Below are density, shear modulus and lattice parameter a of 11 crystals with the rock-salt structure, all computed with optB86b-vdW in VASP 6.6.1.

| crystal | density (g/cm³) | shear modulus (GPa) | a (Å) |
|---|---|---|---|
| AlN | 4.079 | 222.69 | 4.06 |
| VC | 5.883 | 221.65 | 4.14 |
| YN | 5.886 | 126.89 | 4.88 |
| InN | 8.352 | 99.40 | 4.68 |
| ZnO | 6.787 | 67.71 | 4.30 |
| YP | 4.438 | 62.04 | 5.64 |
| YAs | 5.604 | 54.02 | 5.79 |
| HfGe | 10.492 | 51.05 | 5.42 |
| YSb | 5.985 | 37.08 | 6.16 |
| YBi | 7.988 | 32.40 | 6.28 |
| SnBi | 8.638 | 22.71 | 6.32 |

- The shear modulus is highest for AlN, at 222.69 GPa, and lowest for SnBi, at 22.71 GPa.
- A higher shear modulus tends to go with a smaller lattice parameter a.
- Compare YN with ZnO. With 126.89 GPa, YN has the higher shear modulus (against 67.71 GPa), yet its lattice parameter a of 4.88 Å is larger than the 4.30 Å of ZnO.
- The 3 crystals that contain nitrogen have a mean shear modulus of 149.66 GPa. The others average 68.58 GPa.
- Shear modulus falls at each step down the group: YN 126.89 GPa, YP 62.04 GPa, YAs 54.02 GPa, YSb 37.08 GPa, YBi 32.40 GPa.